Mean nearest-neighbour distance and elastic constant C11 of crystals of space group Pm-3m

For 8 crystals of space group Pm-3m, the mean nearest-neighbour distance and elastic constant C11 were calculated with r2SCAN using VASP. The results are collected in the following table.

\begin{tabular}{lrr}
\hline
crystal & mean nearest-neighbour distance (Å) & C11 (GPa) \\
\hline
HfTi3N4 & 2.1635 & 627.54 \\
Nb4CN3 & 2.2142 & 656.06 \\
Hf3CrN4 & 2.2323 & 571.67 \\
K3SF & 2.7166 & 66.59 \\
Y3GaP4 & 2.8068 & 186.73 \\
Sr3PbO & 2.8045 & 93.34 \\
Ti3SnC & 2.2926 & 174.24 \\
Sc3PbC & 2.4656 & 221.85 \\
\hline
\end{tabular}

Crystals with a higher elastic constant C11 tend to have a smaller mean nearest-neighbour distance, although the relation is not strict. The trend does not hold for all pairs. The elastic constant C11 of Y3GaP4 is higher than that of K3SF (186.73 GPa against 66.59 GPa), but its mean nearest-neighbour distance is larger (2.8068 Å against 2.7166 Å).